# Computed minimum direct gaps across crystals with the wurtzite structure

I run PBE0@PBE calculations in GPAW 26.7.0 for 13 crystals with the wurtzite structure, and the table shows the resulting minimum direct gaps. These values use structures that I first relax with r2SCAN. The mean atomic mass is taken from the formula, not from the calculations.

```
crystal,minimum direct gap (eV),mean atomic mass (u)
MgO,5.875,20.15
SiC,5.739,20.05
MgS,5.204,28.18
BP,4.268,20.89
ZnS,4.123,48.72
MgTe,3.905,75.95
AlP,3.887,28.98
ZnO,3.310,40.69
AlAs,3.153,50.95
GaP,2.856,50.35
InP,2.018,72.90
GaAs,1.872,72.32
SiGe,1.693,50.36
```

The minimum direct gap and the mean atomic mass mostly run against each other. A larger minimum direct gap usually comes with a lower mean atomic mass. MgTe and GaP go against this: MgTe has the larger minimum direct gap (3.905 eV against 2.856 eV), yet its mean atomic mass is higher, 75.95 u against 50.35 u. MgO has the largest minimum direct gap in the table, 5.875 eV, and SiGe the smallest, 1.693 eV.